The table lists the elastic constant C33 and minimum optical phonon frequency of 13 crystals of space group R3m, calculated with PET-OMAD-S in UPET 0.3.1. The mean atomic mass is not a calculated result but follows from the formula.

```json
[
  {"crystal": "Cd5Te4Se", "C33 (GPa)": 68.5, "min. optical phonon at Γ (cm⁻¹)": 21.07, "mean atomic mass (u)": 115.1},
  {"crystal": "Li2CdGe2Sn", "C33 (GPa)": 72.6, "min. optical phonon at Γ (cm⁻¹)": 34.31, "mean atomic mass (u)": 65.0},
  {"crystal": "MgIrAs2", "C33 (GPa)": 80.9, "min. optical phonon at Γ (cm⁻¹)": 41.10, "mean atomic mass (u)": 91.6},
  {"crystal": "Ga3InSb4", "C33 (GPa)": 90.1, "min. optical phonon at Γ (cm⁻¹)": 29.39, "mean atomic mass (u)": 101.4},
  {"crystal": "Ga3InSb3As", "C33 (GPa)": 94.1, "min. optical phonon at Γ (cm⁻¹)": 46.48, "mean atomic mass (u)": 95.5},
  {"crystal": "Zn4Te3Se", "C33 (GPa)": 95.9, "min. optical phonon at Γ (cm⁻¹)": 34.20, "mean atomic mass (u)": 90.4},
  {"crystal": "Ga7SbAs6", "C33 (GPa)": 123.7, "min. optical phonon at Γ (cm⁻¹)": 30.69, "mean atomic mass (u)": 75.7},
  {"crystal": "Zn4CdSeS4", "C33 (GPa)": 135.1, "min. optical phonon at Γ (cm⁻¹)": 35.09, "mean atomic mass (u)": 58.1},
  {"crystal": "AlInP2", "C33 (GPa)": 136.9, "min. optical phonon at Γ (cm⁻¹)": 68.77, "mean atomic mass (u)": 50.9},
  {"crystal": "AlCu2Ag", "C33 (GPa)": 231.2, "min. optical phonon at Γ (cm⁻¹)": 53.15, "mean atomic mass (u)": 65.5},
  {"crystal": "HfMoC", "C33 (GPa)": 314.9, "min. optical phonon at Γ (cm⁻¹)": 158.59, "mean atomic mass (u)": 95.5},
  {"crystal": "AgPtRh3", "C33 (GPa)": 368.4, "min. optical phonon at Γ (cm⁻¹)": 64.92, "mean atomic mass (u)": 122.3},
  {"crystal": "AlGa4N5", "C33 (GPa)": 374.4, "min. optical phonon at Γ (cm⁻¹)": 86.16, "mean atomic mass (u)": 37.6}
]
```

At the extremes of minimum optical phonon frequency stand HfMoC with 158.59 cm⁻¹ and Cd5Te4Se with 21.07 cm⁻¹. Broadly, minimum optical phonon frequency and elastic constant C33 rise together, so a higher minimum optical phonon frequency usually means a higher elastic constant C33. Compare MgIrAs2 and Ga7SbAs6: the minimum optical phonon frequency is 41.10 cm⁻¹ against 30.69 cm⁻¹, so higher for MgIrAs2, but the elastic constant C33 of MgIrAs2, 80.9 GPa, is lower than the 123.7 GPa of Ga7SbAs6.